Crystals that contain magnesium: calculated maximum zone-centre phonon frequency without LO shift and elastic constant C11

Using UPET at the PET-OMAD-S level, the maximum zone-centre phonon frequency without LO shift and elastic constant C11 were computed for 8 crystals that contain magnesium, and the table below reports them. Calculations of this kind do not show whether all of these crystals can be made, and some of them exist only on paper.

| crystal | max. phonon at Γ, no LO shift (cm⁻¹) | C11 (GPa) |
|---|---|---|
| MgO (rock salt) | 399 | 295.97 |
| CaMgGe2O6 (R-3) | 639 | 283.31 |
| MgZnSn2O6 (R3) | 605 | 282.59 |
| CaMg2PN (P4/mmm) | 563 | 170.87 |
| BaMg2P2 (P-3m1) | 292 | 98.70 |
| MgZn2Se3 (P3m1) | 305 | 90.60 |
| CaMg2BiAs (P3m1) | 253 | 80.08 |
| RbMgBi (P4/nmm) | 233 | 38.34 |

Of the crystals in the table, CaMgGe2O6 has the highest maximum zone-centre phonon frequency without LO shift, at 639 cm⁻¹, and RbMgBi the lowest maximum zone-centre phonon frequency without LO shift, at 233 cm⁻¹. As a broad tendency, the crystals with a higher maximum zone-centre phonon frequency without LO shift are also the ones with a higher elastic constant C11, though not in every case. One exception is MgZnSn2O6 compared with MgO. Although the maximum zone-centre phonon frequency without LO shift of MgZnSn2O6 is higher, at 605 cm⁻¹ against 399 cm⁻¹, its elastic constant C11 of 282.59 GPa is lower than the 295.97 GPa of MgO.